**Calculated values of volume per atom, formation energy and density of states near the Fermi level for crystals of space group P3m1**

Calculations with RPBE in SIESTA 5.4.2 gave the volume per atom, formation energy and density of states near the Fermi level of 10 crystals of space group P3m1, which are listed in the table.

```
crystal   volume per atom (Å³)  formation energy (eV/atom)  DOS within 0.2 eV of the Fermi level (states/eV per atom)
HfTiRuN3                  10.7                     −1.0092                                                       0.48
TiWN                      12.5                     −0.7922                                                       0.44
TiMoN                     12.5                     −0.8800                                                       0.44
Al3PN2                    13.7                     −0.8148                                                       0.11
InCuPd                    17.0                     −0.1735                                                       0.37
InCuAg                    18.7                      0.1020                                                       0.28
InCuAg2                   18.9                      0.1134                                                       0.27
InCuAu                    18.9                      0.0207                                                       0.33
CuAg2Sn                   19.6                      0.1728                                                       0.36
SnGeSiC                   19.8                      0.4402                                                       0.06
```

Across the table, the formation energy ranged from −1.0092 eV/atom for HfTiRuN3 to 0.4402 eV/atom for SnGeSiC. Crystals with a larger volume per atom mostly had a higher formation energy as well. Against this, Al3PN2 had a larger volume per atom than TiWN (13.7 Å³ and 12.5 Å³), while its formation energy was lower (−0.8148 eV/atom and −0.7922 eV/atom). The mean formation energy was −0.8740 eV/atom for the 4 crystals that contain nitrogen and 0.1126 eV/atom for all other entries.